## Computed elastic constant C44, elastic constant C33 and volume per atom for crystals that contain zirconium

The 12 crystals that contain zirconium in the table were treated with PET-OMat-S in UPET, and their elastic constant C44, elastic constant C33 and volume per atom are given as calculated.

```
crystal       structure  C44 (GPa)  C33 (GPa)  volume per atom (Å³)
ZrVN2            P4/mmm        105     515.03                  10.7
Zr2W3N5            R-3m        163     383.73                  11.0
ZrHf2MoN4          P4mm         58     507.33                  11.5
ZrHf2WN4          P-3m1        124     490.69                  11.8
CaZrNi10         P6/mmm         73     298.99                  13.1
Ba2Zr2Hf3O12        R-3         55     139.92                  14.4
ZrPdRuSi2         I-4m2         73     316.93                  15.7
ZrHfGa6            I4mm         47     160.44                  17.4
Zr2Co2SbAs          R3m         86     226.42                  17.8
Zr4In2BO          P-3m1         51     162.67                  18.9
Zr2Pd            I4/mmm         53     131.49                  20.1
ZrWSe8             P422         27     122.49                  23.0
```

Crystals with a higher elastic constant C33 tend to have a higher elastic constant C44 as well. One departure from this trend concerns ZrHf2MoN4 and Zr2Co2SbAs. Although the elastic constant C33 of ZrHf2MoN4 is higher (507.33 GPa versus 226.42 GPa), its elastic constant C44 is lower (58 GPa versus 86 GPa).

Another counterexample concerns ZrVN2 and Zr2W3N5. Although ZrVN2 has the higher elastic constant C33 of the two (515.03 GPa versus 383.73 GPa), its elastic constant C44 is lower (105 GPa versus 163 GPa). Splitting the table into the 4 crystals that contain nitrogen and the rest gives a mean elastic constant C44 of 112 GPa for the first group and 58 GPa for the second.